Results for crystals that contain bismuth: maximum zone-centre phonon frequency without LO shift and Debye temperature

Each row of the table is one of 12 crystals that contain bismuth. The columns give the maximum zone-centre phonon frequency without LO shift and Debye temperature. All entries were obtained with PET-MAD-S 1.6 in UPET 0.3.1.

```
crystal,structure,"max. phonon at Γ, no LO shift (cm⁻¹)",elastic Debye temperature (K)
ZnSnBi2,R3m,177.8,156.60
LaOs4Bi12,Im-3,171.3,204.57
Ca4SnBi,P4mm,210.4,232.19
Bi2Sb2Te5Se,Pm,172.2,143.13
PtBi2,I4/mmm,98.0,71.98
TiCrBi2O8,I-4,834.5,350.92
Bi2Sb2Te3Se3,Cm,183.6,153.54
Al2GaBi2P,Imm2,406.9,247.39
InBiN2,P4/mmm,233.0,393.11
LaBi,rock salt,91.3,170.67
Ga3BiN4,Pm,697.5,296.14
AlAg6Bi,Pmm2,201.2,170.43
```

The table shows a tendency. A higher Debye temperature usually comes with a higher maximum zone-centre phonon frequency without LO shift. Compare LaOs4Bi12 with Bi2Sb2Te3Se3. LaOs4Bi12 has the higher Debye temperature of the two, 204.57 K against 153.54 K. Its maximum zone-centre phonon frequency without LO shift is still lower, 171.3 cm⁻¹ against 183.6 cm⁻¹. This pair is an exception.

LaBi and Bi2Sb2Te5Se likewise contradict the tendency. Of the two, LaBi has the higher Debye temperature (170.67 K versus 143.13 K). The maximum zone-centre phonon frequency without LO shift of LaBi (91.3 cm⁻¹) is still lower than that of Bi2Sb2Te5Se (172.2 cm⁻¹). Sorted by Debye temperature, the table starts with PtBi2 at 71.98 K. It ends with InBiN2 at 393.11 K.